Crystals that contain aluminium: calculated effective electron mass and band gap

The table lists the effective electron mass and band gap of 10 crystals that contain aluminium, calculated with PBE+D4 in CP2K. The calculations used structures previously relaxed with PBE. PBE+D4 usually underestimates band gaps relative to measurement.

```
crystal            structure  electron mass (mₑ)  band gap (eV)
AlGa2InO6                 R3                0.23            2.3
Al2InSb3                P3m1                0.04            0.5
Al2CS                    R3m                0.33            0.9
Ga3AlN4                 R-3m                0.26            1.1
LaAlO3      cubic perovskite                0.44            3.3
Al2InP3                 P3m1                0.36            1.4
Al4SbAs2P               Pmm2                0.24            0.8
Al3GaIn2N6                Cm                0.19            1.5
AlGa5As6                  R3                0.03            0.4
GaAlAs2                 P3m1                0.05            0.7
```

A larger band gap generally goes with a larger effective electron mass in this set. Comparing AlGa2InO6 with Al2CS gives a counterexample. The band gap of AlGa2InO6 (2.3 eV) exceeds that of Al2CS (0.9 eV), while the effective electron mass of AlGa2InO6 (0.23 mₑ) is smaller than that of Al2CS (0.33 mₑ). With 3.3 eV, LaAlO3 shows the largest band gap of the crystals listed, whereas AlGa5As6 shows the smallest band gap, 0.4 eV. The mean band gap is 0.6 eV among the 3 crystals that contain arsenic and 1.6 eV among the remainder.